For 9 point defects in crystals that contain selenium the table gives distance to the site's neighbours, change in volume per atom and substitution energy, each value calculated at the PBEsol level with the unnamed plane-wave code.

```
crystal       crystal structure                      defect  mean distance to neighbours (Å)  change in volume (%)  substitution energy (eV)
Zn2CdHgSe2S2                 Pm  Li-doped, cell of 32 atoms                             2.42                  -2.2                      -1.2
NiCu2SnSe4                  I-4  Al-doped, cell of 32 atoms                             2.42                  -1.6                      -0.9
Cu2ZnSnSe4                I-42m  Mn-doped, cell of 32 atoms                             2.47                   1.6                       0.3
In3AgP2Se2                P-4m2  Cd-doped, cell of 32 atoms                             2.53                  -0.5                       0.6
GaInCuAgSe4                 I-4  Pb-doped, cell of 32 atoms                             2.89                   5.0                       1.1
Bi2SeO2                  I4/mmm  Mo-doped, cell of 25 atoms                             2.03                  -1.1                       1.3
La2SeO2                   P-3m1  Eu-doped, cell of 30 atoms                             2.37                  -0.6                       1.5
Th2SeN2                  I4/mmm  As-doped, cell of 25 atoms                             3.71                  -0.3                       2.4
MgSe                zinc blende  Sn-doped, cell of 54 atoms                             2.84                   1.4                       2.6
```

As-doped Th2SeN2 comes out with the largest distance to the site's neighbours in the table, 3.71 Å, while Mo-doped Bi2SeO2 has the smallest, 2.03 Å. Looking across the table, a larger change in volume per atom tends to come with a larger distance to the site's neighbours. An exception is Mn-doped Cu2ZnSnSe4: its change in volume per atom is larger than that of As-doped Th2SeN2 (1.6 % against -0.3 %), yet its distance to the site's neighbours is smaller (2.47 Å against 3.71 Å).

We treat the defects as neutral, and the energies refer to exchanging atoms with the pure elements.